### Point defects in crystals that contain chlorine, calculated maximum gap near the Fermi level and maximum atomic spin moment

The table below gives the maximum gap near the Fermi level and maximum atomic spin moment of 10 point defects in crystals that contain chlorine, which I calculated with r2SCAN+rVV10 in VASP. All structures used here had first been relaxed with r2SCAN.

| crystal | crystal structure | defect | max. gap near the Fermi level (eV) | max. spin moment of an atom (μB) |
|---|---|---|---|---|
| Cs3P2Cl9 | P-3m1 | P vacancy, cell of 27 atoms | 2.237 | 0.24 |
| YClO | P4/nmm | Y vacancy, cell of 23 atoms | 4.152 | 0.54 |
| Na3ClO | Pm-3m | Se-doped, cell of 40 atoms | 2.680 | 0.14 |
| ZrBN2Cl | I-4m2 | C-doped, cell of 25 atoms | 1.335 | 0.34 |
| Li3ClO | Pm-3m | N-doped, cell of 40 atoms | 4.186 | 0.56 |
| Mg4AsBr3Cl2 | P-62m | Mg vacancy (next to 2 As and 3 Br), cell of 29 atoms | 1.462 | 0.36 |
| YBi2ClO4 | P4/mmm | S-doped, cell of 32 atoms | 1.241 | 0.36 |
| Ca2Br3Cl | Pm | Bi-doped, cell of 24 atoms | 2.115 | 0.44 |
| Rb2SnCl6 | Fm-3m | Bi-doped, cell of 36 atoms | 2.236 | 0.11 |
| CaH2CClO3 | C2/m | Te-doped, cell of 32 atoms | 1.909 | 0.46 |

There is no evident tendency linking maximum atomic spin moment and maximum gap near the Fermi level among these entries. Mean maximum gap near the Fermi level: 2.834 eV for the 5 crystals that contain oxygen, 1.877 eV for the rest. At the top end of maximum gap near the Fermi level is N-doped Li3ClO with 4.186 eV. At the bottom end is S-doped YBi2ClO4 with 1.241 eV.